### Data brief on crystals of space group I4_1md: formation energy and elastic constant C11

I ran r2SCAN calculations in the unnamed plane-wave code on 8 crystals of space group I4_1md, and the table below collects their formation energy and elastic constant C11. I took the mean atomic mass from the formula, not from the calculations.

```
crystal  formation energy (eV/atom)  mean atomic mass (u)  C11 (GPa)
LaAlGe                      −0.8062                    80     109.52
LaIrGe                      −0.9369                   135     161.37
NbAs                        −0.7962                    84     288.57
TiMoC                       −0.4736                    52     434.27
TiMoN                       −0.9127                    53     437.25
TiWN                        −0.8389                    82     517.28
WMoC                        −0.0533                    97     677.08
TaN                         −1.2955                    97     782.15
```

Across this table, knowing the mean atomic mass says little about the elastic constant C11. The elastic constant C11 is highest for TaN and lowest for LaAlGe, at 782.15 GPa and 109.52 GPa respectively. Averaged over the 3 crystals that contain nitrogen, the elastic constant C11 is 578.89 GPa, against 334.16 GPa for the rest.